Crystals that contain selenium compared by density and band gap

The table lists density and band gap for 8 crystals that contain selenium. All values were calculated with optB88-vdW in VASP 6.6.1.

```
crystal,structure,density (g/cm³),band gap (eV)
GeSe2,Ibam,4.3,0.5
SrSe,rock salt,4.5,2.2
GeSnSe2S2,P2/m,4.8,0.2
Sb2TeSe2,R-3m,6.0,0.2
PdSe2,Pnnm,6.9,0.0
TaInSe4,P-6m2,7.0,0.0
IrSe2,rutile,9.0,0.0
Hf5Se4,I4/m,10.5,0.0
```

The density of Hf5Se4 is the highest here, at 10.5 g/cm³. That of GeSe2 is the lowest, at 4.3 g/cm³. Band gap and density run in opposite directions, as a rule. A larger band gap mostly comes with a lower density. SrSe breaks the tendency. With 2.2 eV, its band gap is larger than the 0.5 eV of GeSe2. Its density of 4.5 g/cm³ is higher than the 4.3 g/cm³ of GeSe2.